# Calculated band gaps of crystals that contain germanium

Calculations with HSE06, run in PySCF, provide the band gaps of the 10 crystals that contain germanium below. The crystal structures come from an earlier relaxation with a different method, r2SCAN+rVV10. The formula gives the mean atomic mass directly. It is not an outcome of the calculations.

| crystal | structure | band gap (eV) | mean atomic mass (u) |
|---|---|---|---|
| Ge2TeSe | Pmn2_1 | 0.842 | 88 |
| Ge7SnSe8 | Cm | 1.383 | 79 |
| GeSn3Se4 | Cmc2_1 | 1.265 | 93 |
| Ge4Te2SeS | Pm | 0.879 | 82 |
| Ge5Sn3Se8 | Cm | 1.304 | 84 |
| GeS | Pnma | 1.724 | 52 |
| GeSe | Pnma | 1.404 | 76 |
| InGeTe3 | P-31m | 0.922 | 114 |
| Ge2As2Te5 | P-3m1 | 0.539 | 104 |
| Ge4TeSeS2 | Pm | 1.100 | 70 |

The table places GeS at the top in band gap with 1.724 eV and Ge2As2Te5 at the bottom with 0.539 eV. In most pairs of crystals, the one with the higher mean atomic mass has the smaller band gap. Against the trend, the band gap of GeSn3Se4 is larger than that of Ge4Te2SeS, 1.265 eV against 0.879 eV, although its mean atomic mass is higher, 93 u against 82 u. Likewise, Ge7SnSe8 has a higher mean atomic mass than Ge4TeSeS2 (79 u against 70 u) and still a larger band gap (1.383 eV against 1.100 eV). Among the crystals that contain tellurium, 5 in number, the band gap averages 0.856 eV. Among the rest it averages 1.416 eV.